## Volume per atom and density of crystals that contain calcium: calculated values

For 16 crystals that contain calcium, the volume per atom and density given here were obtained from calculations with PBE, performed in VASP 6.6.1. The mean atomic mass requires no calculation of the crystal, since it is fixed by the chemical formula.

| crystal | structure | mean atomic mass (u) | volume per atom (Å³) | density (g/cm³) |
|---|---|---|---|---|
| Ca4Dy | P4/mmm | 64.6 | 40.8 | 2.62 |
| Ca3B | P6_3/mmc | 32.8 | 34.0 | 1.60 |
| Ca4PO | Fd-3m | 34.5 | 33.2 | 1.73 |
| CaSb4 | C2/m | 105.4 | 32.5 | 5.39 |
| Ca3Ta | P6_3/mmc | 75.3 | 31.1 | 4.02 |
| CaLi | CsCl type | 23.5 | 30.7 | 1.27 |
| CaMg4 | Pm-3m | 27.5 | 30.5 | 1.49 |
| CaInH | P4/mmm | 52.0 | 30.5 | 2.83 |
| Ca3As | P6/mmm | 48.8 | 29.9 | 2.71 |
| CaZr | P2_13 | 65.7 | 28.9 | 3.78 |
| Ca3Si2 | R-3c | 35.3 | 28.1 | 2.08 |
| Ca2ZrN2 | R-3m | 39.9 | 27.1 | 2.44 |
| CaInH | Pmmm | 52.0 | 27.0 | 3.20 |
| CaB | R-3m | 25.4 | 22.2 | 1.90 |
| CaPd3 | I4/mmm | 89.8 | 17.8 | 8.40 |
| CaH | rock salt | 20.5 | 17.0 | 2.00 |

The volume per atom does not follow the density in any recognizable way across the crystals listed. In terms of atomic quantities, the density is the mean atomic mass divided by the volume per atom, and the factor 1.6605 converts u per Å³ into g/cm³. The values of the volume per atom span the interval between 17.0 Å³, found for CaH, and 40.8 Å³, found for Ca4Dy.